Crystals with the Heusler structure that contain bismuth: density and lattice parameter a

This table gives calculated density and lattice parameter a of 8 crystals with the Heusler structure that contain bismuth. The calculations were done with PET-MAD-S 1.6 in UPET. The mean atomic mass is not a calculated result. It follows from the chemical formula.

```
crystal,density (g/cm³),mean atomic mass (u),a (Å)
CuAu2Bi,14.092,167,6.798
KTl2Bi,8.154,164,8.118
LiTl2Bi,8.964,156,7.735
AuPd2Bi,14.040,155,6.640
LiHg2Bi,10.299,154,7.356
Ni2AuBi,13.780,131,6.318
LiAg2Bi,8.834,108,6.872
RbK2Bi,3.819,93,8.654
```

Density and lattice parameter a mostly change in opposite directions, with higher densities going along with smaller lattice parameters a. The trend does not always hold. CuAu2Bi has a higher density than Ni2AuBi (14.092 g/cm³ against 13.780 g/cm³), yet its lattice parameter a is larger: 6.798 Å compared with 6.318 Å.

The 3 crystals that contain gold have a mean lattice parameter a of 6.585 Å, the others one of 7.747 Å. No crystal in the table exceeds the lattice parameter a of RbK2Bi, 8.654 Å, and none falls below that of Ni2AuBi, 6.318 Å.